The density and volume per atom of crystals that contain zinc

Calculations with PET-OMat-S in UPET 0.3.1 provided the density and volume per atom of 11 crystals that contain zinc, which are listed in the table below. The column with the mean atomic mass is derived from the formula and not from any calculation.

```
crystal,structure,mean atomic mass (u),density (g/cm³),volume per atom (Å³)
Y3ZnTlAs4,P-43m,93,4.677,32.99
Zn5Te2Se2S,Cm,77,5.103,25.13
Mg2ZnCd4HgTe8,Imm2,112,5.285,35.06
ZnCd3Te4,P3m1,114,5.472,34.64
CaZnIN,R3m,62,5.153,19.85
ZnCdO2,P-6m2,52,6.133,14.20
ZnBC,P-6m2,29,4.894,9.98
Ti2MnZnO6,R3,31,4.718,10.98
MgZn2Se3,Imm2,65,4.389,24.71
K4ZnAs2,R-3m,53,2.346,37.58
Zn3CdHg2O6,Cm,67,7.489,14.89
```

The table shows a tendency for the mean atomic mass to be higher in crystals whose volume per atom is larger. The trend does not hold for K4ZnAs2 and Zn5Te2Se2S. Although the volume per atom of K4ZnAs2 is larger, at 37.58 Å³ compared with 25.13 Å³, its mean atomic mass is lower: 53 u against 77 u. Of all entries, K4ZnAs2 shows the largest volume per atom and ZnBC the smallest, with values of 37.58 Å³ and 9.98 Å³. Splitting the table by whether the crystals contain oxygen gives a mean volume per atom of 13.36 Å³ for those 3 and 27.49 Å³ for the rest.